This table summarises the transverse speed of sound and elastic constant C12 of 10 crystals of space group P3m1. Each value comes from a PBEsol calculation run in the unnamed code.

```
crystal	transverse speed of sound (km/s)	C12 (GPa)
Ta2VWC2	3.2	168
Ga3InAs2N2	2.5	54
GaBSb2	2.6	47
Hg3Te2S	1.3	35
WGeC2	3.2	124
TaAlN2	3.0	121
Zn2Hg2TeSe2S	1.6	43
Cd5HgTe6	1.5	34
Si11C	4.9	62
Y3AlN4	2.6	122
```

The elastic constant C12 and the transverse speed of sound broadly move together: crystals with a higher elastic constant C12 mostly show a higher transverse speed of sound. For Y3AlN4 and Si11C the pattern is reversed: Y3AlN4 has the higher elastic constant C12 (122 GPa vs 62 GPa) but the lower transverse speed of sound (2.6 km/s vs 4.9 km/s).

The mean elastic constant C12 is 37 GPa among the 3 crystals that contain mercury and 100 GPa among the rest. Ta2VWC2 tops the table for elastic constant C12 with 168 GPa, while Cd5HgTe6 comes last with 34 GPa.